# Calculated mean nearest-neighbour distance and elastic constant C13 of crystals that contain aluminium

The table lists 10 crystals that contain aluminium with their mean nearest-neighbour distance and elastic constant C13. All values were calculated with PET-OMAD-S+D3(BJ) in UPET.

| crystal | mean nearest-neighbour distance (Å) | C13 (GPa) |
|---|---|---|
| Al2SeS (P6_3mc) | 2.37 | 15 |
| AlIn2AsP2 (P3m1) | 2.47 | 43 |
| AlP (wurtzite) | 2.35 | 47 |
| AlGa2In3As6 (P-4m2) | 2.49 | 51 |
| Al2BSb2As (I-4m2) | 2.38 | 57 |
| AlGa3P4 (P-4m2) | 2.34 | 65 |
| GaAlP2 (P-4m2) | 2.34 | 67 |
| Y2Al3In3N8 (R-3m) | 2.20 | 98 |
| Sc6AlN7 (R-3m) | 2.18 | 106 |
| Sc2AlIn2N5 (R3m) | 2.19 | 115 |

At the top of the range in elastic constant C13 is Sc2AlIn2N5, with 115 GPa. At the bottom is Al2SeS, with 15 GPa. The mean nearest-neighbour distance and the elastic constant C13 tend to move in opposite directions. A larger mean nearest-neighbour distance usually comes with a lower elastic constant C13. Compare AlGa2In3As6 with Al2SeS. The mean nearest-neighbour distance is 2.49 Å for AlGa2In3As6 and 2.37 Å for Al2SeS. The elastic constant C13 is 51 GPa for AlGa2In3As6 and 15 GPa for Al2SeS, so it is higher for the crystal with the larger mean nearest-neighbour distance.